### Density of states near the Fermi level, density and mean nearest-neighbour distance of crystals that contain niobium

Unnamed-code calculations with HSE06 supplied the density of states near the Fermi level, density and mean nearest-neighbour distance of the 6 crystals that contain niobium tabulated below. The column of mean atomic masses is taken from the formulas and not from the calculations.

| crystal | structure | DOS within 0.2 eV of the Fermi level (states/eV per atom) | density (g/cm³) | mean nearest-neighbour distance (Å) | mean atomic mass (u) |
|---|---|---|---|---|---|
| Li2NbF6 | P-31m | 1.075 | 3.7 | 1.9930 | 25 |
| NbNi2Si2 | I4/mmm | 0.289 | 7.0 | 2.3339 | 53 |
| NbMoN2 | P-6m2 | 0.377 | 8.8 | 2.1795 | 54 |
| BaNbO3 | cubic perovskite | 0.214 | 6.8 | 2.2094 | 56 |
| TaNb3CN3 | P3m1 | 0.236 | 8.1 | 1.9877 | 64 |
| NbMo | CsCl type | 0.504 | 9.5 | 2.7743 | 94 |

In most cases, a crystal whose mean atomic mass is higher also has a higher density. Against the trend, BaNbO3 combines a higher mean atomic mass than NbNi2Si2 (56 u versus 53 u) with a lower density (6.8 g/cm³ versus 7.0 g/cm³).

Mean atomic mass in u, divided by volume per atom in Å³ and multiplied by 1.6605, gives the density in g/cm³. In this set the density is highest for NbMo (9.5 g/cm³) and lowest for Li2NbF6 (3.7 g/cm³).